### Comparison of formation energy, c-axis phonon-limited resistivity at 300 K and basal-plane product of resistivity and mean free path across crystals of three elements

Listed below are 9 crystals of three elements with their formation energy, c-axis phonon-limited resistivity at 300 K and basal-plane product of resistivity and mean free path. All values were computed with PBEsol using the unnamed plane-wave code.

| crystal | formation energy (eV/atom) | c-axis phonon-limited resistivity at 300 K (μΩ cm) | basal-plane product of resistivity and mean free path (×10⁻¹⁶ Ω m²) |
|---|---|---|---|
| NiCuRu (P3m1) | 0.18 | 16 | 5.38 |
| InAu2Sb (P-6m2) | -0.16 | 19 | 11.62 |
| TiAl2Cu (P-6m2) | -0.25 | 95 | 11.17 |
| BaGa3Cu (I4mm) | -0.38 | 31 | 10.96 |
| ZrTaSi2 (R-3m) | -0.44 | 50 | 12.66 |
| AlCuRh2 (P4/mmm) | -0.52 | 13 | 8.29 |
| Nb2GaC (R3m) | -0.61 | 65 | 9.87 |
| Hf2TiC3 (I4/mmm) | -0.93 | 19 | 30.45 |
| Nb2MoN3 (P-6m2) | -1.04 | 56 | 10.97 |

The highest formation energy in the table belongs to NiCuRu (0.18 eV/atom), the lowest to Nb2MoN3 (-1.04 eV/atom). The c-axis phonon-limited resistivity at 300 K and the formation energy show no evident connection here.